Calculations with PET-OMat-S in UPET 0.3.1 supplied the maximum shift of a host atom, defect formation energy and outward shift of the neighbours shown for the 10 arsenic vacancies in crystals that contain nitrogen in this table.

```
crystal	crystal structure	defect	max. shift of a host atom (Å)	defect formation energy (eV)	mean outward shift of neighbours (Å)
Al3InAs3N	Cm	As vacancy (site 1 of 2), cell of 31 atoms	1.0	2.2	0.03
Al2Ga4As5N	Pm	As vacancy (site 2 of 5), cell of 23 atoms	0.5	2.6	-0.15
B5AsP2N2	Cm	As vacancy, cell of 39 atoms	0.5	2.4	-0.05
In8As5N3	I-4m2	As vacancy (site 1 of 2), cell of 31 atoms	0.5	1.1	-0.12
AlGaAsN	P3m1	As vacancy (next to 3 Al and 1 Ga), cell of 31 atoms	0.5	1.0	-0.13
In5As4N	R3m	As vacancy (site 3 of 4), cell of 29 atoms	0.4	1.8	-0.19
AlGa2AsN2	P3m1	As vacancy, cell of 23 atoms	0.4	-0.6	-0.28
Al5GaAs2N4	P3m1	As vacancy (site 1 of 2), cell of 35 atoms	0.4	-0.7	-0.26
Al2Ga2AsN3	P3m1	As vacancy, cell of 31 atoms	0.3	-1.3	-0.23
Al4In2As5N	P3m1	As vacancy (site 2 of 5), cell of 35 atoms	0.3	3.4	-0.26
```

Of the crystals in the table, the As vacancy in Al3InAs3N has the largest outward shift of the neighbours, at 0.03 Å, and the As vacancy in AlGa2AsN2 has the smallest, at -0.28 Å. Sorting the table by outward shift of the neighbours shows the maximum shift of a host atom changing in the same direction in most cases, if not in all. Among the crystals that break the pattern are the As vacancy in Al2Ga2AsN3 and the As vacancy in AlGa2AsN2, where a larger outward shift of the neighbours for the As vacancy in Al2Ga2AsN3 (-0.23 Å against -0.28 Å) goes with a smaller maximum shift of a host atom (0.3 Å against 0.4 Å). Taking only the 5 crystals that contain gallium, the outward shift of the neighbours averages -0.21 Å, whereas the others average -0.12 Å.

Defects here carry no charge, and their energies are taken relative to the pure elements with which atoms are exchanged.